### Density of states near the Fermi level, defect formation energy and outward shift of the neighbours computed for ruthenium vacancies

For 18 ruthenium vacancies, the density of states near the Fermi level, defect formation energy and outward shift of the neighbours were calculated with PBEsol in Quantum ESPRESSO and are given in the table.

| crystal | crystal structure | defect | DOS within 0.4 eV of the Fermi level (states/eV per atom) | defect formation energy (eV) | mean outward shift of neighbours (Å) |
|---|---|---|---|---|---|
| RuB2 | Pmmn | Ru vacancy, cell of 23 atoms | 0.3 | 3.368 | −0.08 |
| RuReB4 | P-6m2 | Ru vacancy, cell of 23 atoms | 0.3 | 4.252 | −0.04 |
| NbAlRu2 | Heusler | Ru vacancy, cell of 31 atoms | 0.3 | 2.614 | −0.06 |
| Al4CuRu | R-3m | Ru vacancy, cell of 23 atoms | 0.4 | 1.497 | 0.01 |
| Ba3ZrRu2O9 | P6_3/mmc | Ru vacancy, cell of 29 atoms | 0.5 | 4.440 | 0.10 |
| Ru3WO8 | Pmmm | Ru vacancy (site 1 of 3), cell of 23 atoms | 0.5 | 2.657 | 0.22 |
| LaRu2Si2 | I4/mmm | Ru vacancy, cell of 24 atoms | 0.6 | 2.632 | −0.12 |
| Al4RhRu3 | Im-3m | Ru vacancy, cell of 31 atoms | 0.6 | 1.665 | 0.00 |
| IrRu3O8 | C2/m | Ru vacancy (site 2 of 2), cell of 23 atoms | 0.6 | 3.995 | 0.19 |
| Ba3CaRu2O9 | P-3m1 | Ru vacancy, cell of 29 atoms | 0.6 | 7.742 | 0.17 |
| V2RuMo | Heusler | Ru vacancy, cell of 31 atoms | 0.6 | 3.780 | −0.04 |
| AlRu | R-3m | Ru vacancy, −1.5% biaxial strain in the (111) plane, cell of 31 atoms | 0.7 | 1.599 | −0.01 |
| HgRu2Si | P4/mmm | Ru vacancy, cell of 31 atoms | 0.8 | 0.704 | −0.03 |
| Ru | hcp | Ru vacancy, cell of 35 atoms | 0.8 | 3.066 | 0.00 |
| ScRu | R-3m | Ru vacancy, +2% biaxial strain in the (111) plane, cell of 31 atoms | 0.9 | 0.346 | 0.01 |
| Ru2Si | Pnma | Ru vacancy (site 2 of 2), cell of 23 atoms | 0.9 | 1.863 | −0.05 |
| ZrRu2 | P6_3/mmc | Ru vacancy (site 2 of 2), cell of 35 atoms | 1.0 | 2.795 | −0.04 |
| NiRu | R-3m | Ru vacancy, cell of 31 atoms | 1.5 | 1.698 | −0.04 |

The outward shift of the neighbours and the defect formation energy do not appear to be related in any clear way here. The 4 crystals that contain oxygen have a mean outward shift of the neighbours of 0.17 Å, the others one of −0.04 Å.

The energies listed are for neutral defects. Atoms are taken as exchanged with the pure elements.